**A table of distance to the site's neighbours, maximum gap near the Fermi level and change in volume per atom for point defects in crystals that contain sulfur**

For 10 point defects in crystals that contain sulfur, the distance to the site's neighbours, maximum gap near the Fermi level and change in volume per atom were calculated with r2SCAN+D3(BJ) using GPAW 26.7.0, and the results are collected in the following table.

```json
[
  {"crystal": "GaS", "crystal structure": "P6_3/mmc", "defect": "Al-doped, cell of 32 atoms", "mean distance to neighbours (Å)": 2.3376, "max. gap near the Fermi level (eV)": 1.9, "change in volume (%)": 0.054},
  {"crystal": "HfSnS4", "crystal structure": "P-3m1", "defect": "Zr-doped, cell of 24 atoms", "mean distance to neighbours (Å)": 2.5616, "max. gap near the Fermi level (eV)": 1.3, "change in volume (%)": 0.095},
  {"crystal": "SnS2", "crystal structure": "Fd-3m", "defect": "25% Al", "mean distance to neighbours (Å)": 2.4285, "max. gap near the Fermi level (eV)": 1.2, "change in volume (%)": -5.162},
  {"crystal": "GaIn3Se2S2", "crystal structure": "Pm", "defect": "25% Br", "mean distance to neighbours (Å)": 2.8533, "max. gap near the Fermi level (eV)": 0.9, "change in volume (%)": 0.842},
  {"crystal": "HfTiS4", "crystal structure": "P-3m1", "defect": "Sc-doped, cell of 24 atoms", "mean distance to neighbours (Å)": 2.5426, "max. gap near the Fermi level (eV)": 0.7, "change in volume (%)": 0.595},
  {"crystal": "W3MoSeS7", "crystal structure": "P3m1", "defect": "4.76% Sb", "mean distance to neighbours (Å)": 2.7462, "max. gap near the Fermi level (eV)": 0.5, "change in volume (%)": 1.476},
  {"crystal": "Mo2TeS3", "crystal structure": "P3m1", "defect": "Nb-doped, cell of 24 atoms", "mean distance to neighbours (Å)": 2.4555, "max. gap near the Fermi level (eV)": 0.4, "change in volume (%)": 0.333},
  {"crystal": "HfS2", "crystal structure": "CdI2 type", "defect": "12.5% Ge", "mean distance to neighbours (Å)": 2.7606, "max. gap near the Fermi level (eV)": 0.3, "change in volume (%)": -2.808},
  {"crystal": "ZrHf4S10", "crystal structure": "C2/m", "defect": "10% As", "mean distance to neighbours (Å)": 2.7056, "max. gap near the Fermi level (eV)": 0.3, "change in volume (%)": -0.481},
  {"crystal": "TiZnAs2S8", "crystal structure": "C2", "defect": "12.5% P", "mean distance to neighbours (Å)": 2.2147, "max. gap near the Fermi level (eV)": 0.2, "change in volume (%)": 1.168}
]
```

Among these crystals, the largest distance to the site's neighbours belongs to GaIn3Se2S2 with 25% Br (2.8533 Å) and the smallest distance to the site's neighbours to TiZnAs2S8 with 12.5% P (2.2147 Å). As far as this table shows, the maximum gap near the Fermi level cannot be told from the distance to the site's neighbours.